This section collects lattice parameter a, band gap and density for 10 crystals of space group Pc. The values are results of HSE06 calculations carried out with VASP 6.6.1. Note on the table: the mean atomic mass follows from the formula and is not an output of the calculations.

\begin{tabular}{lrrrr}
\hline
crystal & a (Å) & band gap (eV) & density (g/cm³) & mean atomic mass (u) \\
\hline
SnPbTeSe & 8.363 & 0.774 & 6.841 & 133 \\
InAgTeSe & 7.639 & 0.655 & 5.717 & 107 \\
AlGaAg2Te4 & 7.552 & 1.503 & 5.539 & 103 \\
Na2AlGaTe4 & 7.376 & 2.577 & 3.974 & 82 \\
Ga2Cu2Te3S & 7.185 & 1.034 & 5.622 & 85 \\
ZnSiSbAs & 7.043 & 1.340 & 4.929 & 73 \\
CdCu2SnSe2S2 & 6.898 & 0.990 & 5.213 & 73 \\
SnSeS & 6.657 & 2.664 & 4.012 & 77 \\
HfTiSe4 & 6.304 & 0.932 & 7.034 & 90 \\
MgAs3P & 5.323 & 0.733 & 4.158 & 56 \\
\hline
\end{tabular}

At the upper end of the lattice parameter a column stands SnPbTeSe with 8.363 Å. At the lower end stands MgAs3P with 5.323 Å. When the crystals are compared pairwise, the one with the higher mean atomic mass mostly has the larger lattice parameter a too. An exception is found in HfTiSe4 and ZnSiSbAs. The mean atomic mass is 90 u for HfTiSe4 and 73 u for ZnSiSbAs, so HfTiSe4 has the higher mean atomic mass, while its lattice parameter a, 6.304 Å, is smaller than that of ZnSiSbAs, 7.043 Å. Among the entries, 5 contain tellurium. Their mean lattice parameter a is 7.623 Å, compared with 6.445 Å for the rest.